The table lists the density of states near the Fermi level, distance to the site's neighbours and change in volume per atom of 14 point defects in crystals that contain gold, calculated with r2SCAN in VASP 6.6.1.

| crystal | crystal structure | defect | DOS within 0.4 eV of the Fermi level (states/eV per atom) | mean distance to neighbours (Å) | change in volume (%) |
|---|---|---|---|---|---|
| LaAuSn | P6_3mc | 25% Li, +1.2% biaxial strain in the (0001) plane | 0.179 | 3.106 | 0.251 |
| LiAuSn2 | P-3m1 | In-doped, cell of 36 atoms | 0.310 | 3.013 | 1.825 |
| CuAu2Sn3 | P-31m | 25% Ga | 0.376 | 2.815 | 1.256 |
| ZnAu | CsCl type | 6.25% In | 0.224 | 2.850 | 1.197 |
| AuSn | NiAs type | Ge-doped, cell of 32 atoms | 0.351 | 2.876 | 0.463 |
| LuInAu2 | Heusler | 25% Al | 0.343 | 2.847 | -1.911 |
| KIn6Au4 | P-6m2 | 8.33% Cd | 0.343 | 2.921 | -0.334 |
| AuPd | R-3m | Ag-doped, cell of 32 atoms | 0.677 | 2.837 | -0.087 |
| AgAu | WC type | 12.5% Cd | 0.261 | 2.925 | 0.903 |
| Ti3Au | Pm-3n | 4.17% Hf | 1.000 | 2.993 | 0.900 |
| Li2GaAu | F-43m | Ge-doped, cell of 32 atoms | 0.285 | 2.666 | -0.134 |
| GaAu | Pnma | 6.25% Si | 0.263 | 2.713 | -0.088 |
| Au3Pt4 | R-3m | 25% Pd | 0.953 | 2.815 | -0.238 |
| CaAu2Ge2 | I4/mmm | Sb-doped, cell of 25 atoms | 0.283 | 2.828 | 2.472 |

No clear trend links the density of states near the Fermi level to the change in volume per atom here. With a density of states near the Fermi level of 0.285 states/eV per atom, Ge-doped Li2GaAu is close to Sb-doped CaAu2Ge2 at 0.283 states/eV per atom. The change in volume per atom of Ge-doped Li2GaAu, -0.134 %, differs clearly from the 2.472 % of Sb-doped CaAu2Ge2.